**Calculated elastic constant C11, density, Poisson's ratio and formation energy of crystals of space group F-43m that contain oxygen**

Calculated values (SevenNet-0, SevenNet 0.13.0) of the elastic constant C11, density, Poisson's ratio and formation energy for 16 crystals of space group F-43m that contain oxygen follow.

<table>
<tr><th>crystal</th><th>C11 (GPa)</th><th>density (g/cm³)</th><th>Poisson's ratio</th><th>formation energy (eV/atom)</th></tr>
<tr><td>TiSiO4</td><td>139</td><td>1.9</td><td>0.403</td><td>-2.9597</td></tr>
<tr><td>SiCO4</td><td>247</td><td>2.1</td><td>0.346</td><td>-1.7385</td></tr>
<tr><td>ZrSiO4</td><td>125</td><td>2.1</td><td>0.415</td><td>-3.0041</td></tr>
<tr><td>SnSiO4</td><td>118</td><td>2.6</td><td>0.392</td><td>-2.0390</td></tr>
<tr><td>SiPbO4</td><td>65</td><td>3.3</td><td>0.404</td><td>-1.5926</td></tr>
<tr><td>MgSc4ZnO8</td><td>205</td><td>3.8</td><td>0.305</td><td>-3.1304</td></tr>
<tr><td>MgZnAl4O8</td><td>254</td><td>4.0</td><td>0.289</td><td>-2.8386</td></tr>
<tr><td>Mg4SiSnO8</td><td>216</td><td>4.1</td><td>0.287</td><td>-2.5015</td></tr>
<tr><td>MgAl4CdO8</td><td>226</td><td>4.3</td><td>0.330</td><td>-2.7224</td></tr>
<tr><td>MgZnGa4O8</td><td>210</td><td>5.5</td><td>0.324</td><td>-1.9882</td></tr>
<tr><td>SrLaTiAlO6</td><td>291</td><td>5.7</td><td>0.266</td><td>-3.2463</td></tr>
<tr><td>BaSrTiNbO6</td><td>271</td><td>5.7</td><td>0.283</td><td>-2.9801</td></tr>
<tr><td>MgZnIn4O8</td><td>180</td><td>6.0</td><td>0.335</td><td>-1.7280</td></tr>
<tr><td>BaNaHfNbO6</td><td>330</td><td>6.3</td><td>0.293</td><td>-2.9246</td></tr>
<tr><td>ZnIn4CdO8</td><td>171</td><td>6.5</td><td>0.353</td><td>-1.5099</td></tr>
<tr><td>ZnIn4HgO8</td><td>163</td><td>7.2</td><td>0.356</td><td>-1.3807</td></tr>
</table>

The tendency is clear but not strict: a higher elastic constant C11 usually means a lower Poisson's ratio. An exception: SiCO4, with elastic constant C11 247 GPa, has a Poisson's ratio of 0.346, while MgSc4ZnO8, with elastic constant C11 205 GPa, has 0.305. So SiCO4 has the higher elastic constant C11, but its Poisson's ratio is higher. BaNaHfNbO6 has a higher elastic constant C11 than Mg4SiSnO8 (330 GPa against 216 GPa), yet a higher Poisson's ratio (0.293 against 0.287). This pair is a further exception. Of all entries, ZrSiO4 has the highest Poisson's ratio, at 0.415, and SrLaTiAlO6 the lowest, at 0.266. Replacing one element by the next one down its group raises the Poisson's ratio each time: MgZnAl4O8 0.289, MgZnGa4O8 0.324, MgZnIn4O8 0.335.